Calculated mean nearest-neighbour distance, work function, surface energy and density of states near the Fermi level of films with (010) faces

The mean nearest-neighbour distance, work function, surface energy and density of states near the Fermi level below were calculated for 14 films with (010) faces with PBEsol, using Quantum ESPRESSO.

```
crystal           crystal structure    film  mean nearest-neighbour distance (Å)  work function (eV)  surface energy (J/m²)  DOS within 0.2 eV of the Fermi level (states/eV per atom)
Ti3CN2(010)                    Immm   8.5 Å                               2.0373                 3.2                   1.57                                                        0.3
Pt2SiGe(010)                 Pmc2_1  18.0 Å                               2.4151                 4.7                   1.94                                                        0.4
TaNb2C3(010)                   Immm   8.9 Å                               2.1254                 3.6                   1.77                                                        0.4
ZrTiSi4(010)                    P-1   5.0 Å                               2.4679                 4.2                   1.76                                                        0.5
TiSi(010)                      Cmmm  22.7 Å                               2.6158                 3.7                   1.38                                                        0.6
Ni2SiGe(010)                 Pmc2_1   5.7 Å                               2.2598                 4.4                   2.23                                                        0.6
Ni2Ge(010)                     Pnma   7.6 Å                               2.3522                 4.9                   1.83                                                        0.6
Zr2HfAl3Ni3(010)               Amm2  11.8 Å                               2.5242                 3.8                   2.33                                                        0.6
ZrSi(010)                      Cmcm  14.8 Å                               2.6226                 3.3                   2.25                                                        0.7
TiMoSi2(010)                 P2_1/m   6.0 Å                               2.4343                 4.4                   2.19                                                        0.8
NbWMo2(010)                    Cmmm   4.5 Å                               2.5621                 4.6                   3.01                                                        0.9
YAl3Ni(010)                    Pnma   4.0 Å                               2.4919                 3.9                   1.63                                                        0.9
TaWMo(010)                     Fmm2   4.5 Å                               2.5989                 4.7                   3.08                                                        1.1
Ti9Se2(010)                    Pbam  15.3 Å                               2.6277                 3.9                   1.59                                                        1.3
```

The density of states near the Fermi level is highest for Ti9Se2(010), at 1.3 states/eV per atom, and lowest for Ti3CN2(010), at 0.3 states/eV per atom. As density of states near the Fermi level rises, mean nearest-neighbour distance mostly rises too. Compare YAl3Ni(010) with TiSi(010). With 0.9 states/eV per atom, YAl3Ni(010) has the higher density of states near the Fermi level (against 0.6 states/eV per atom), yet its mean nearest-neighbour distance of 2.4919 Å is smaller than the 2.6158 Å of TiSi(010). The 3 entries that contain molybdenum average 0.9 states/eV per atom in density of states near the Fermi level, against 0.6 states/eV per atom for all other entries.